Calculated effective hole mass and effective electron mass for crystals that contain nitrogen

Using FLEUR with PBE, we computed the effective hole mass and effective electron mass of 13 crystals that contain nitrogen. The table summarizes the results. Mean atomic masses come from the chemical formulas, not from the calculations.

| crystal | structure | hole mass (mₑ) | electron mass (mₑ) | mean atomic mass (u) |
|---|---|---|---|---|
| YAl4N5 | Immm | 0.443 | 0.46 | 26.69 |
| LiZnN | half-Heusler | 0.216 | 0.08 | 28.78 |
| Si3Ge3N8 | R-3m | 0.839 | 0.36 | 29.59 |
| Sc2AlGaN4 | Cm | 0.426 | 0.42 | 30.33 |
| ScGaN2 | R-3m | 0.642 | 0.52 | 35.67 |
| RbMgScN2 | P-4m2 | 1.564 | 0.38 | 36.55 |
| Al2GaInN4 | P3m1 | 0.655 | 0.19 | 36.82 |
| ScAlInN3 | P3m1 | 0.700 | 0.53 | 38.13 |
| Y2Sc3InN6 | C2/m | 0.499 | 0.34 | 42.63 |
| YGa2N3 | P-3m1 | 0.705 | 0.29 | 45.06 |
| ScInN2 | Pmmn | 0.592 | 0.25 | 46.95 |
| Y4GaN5 | R-3m | 0.507 | 0.28 | 49.54 |
| TaNbN2 | Imm2 | 0.175 | 0.48 | 75.47 |

No clear link between mean atomic mass and effective electron mass appears in these data. In this set, the effective electron mass is largest for ScAlInN3 (0.53 mₑ) and smallest for LiZnN (0.08 mₑ).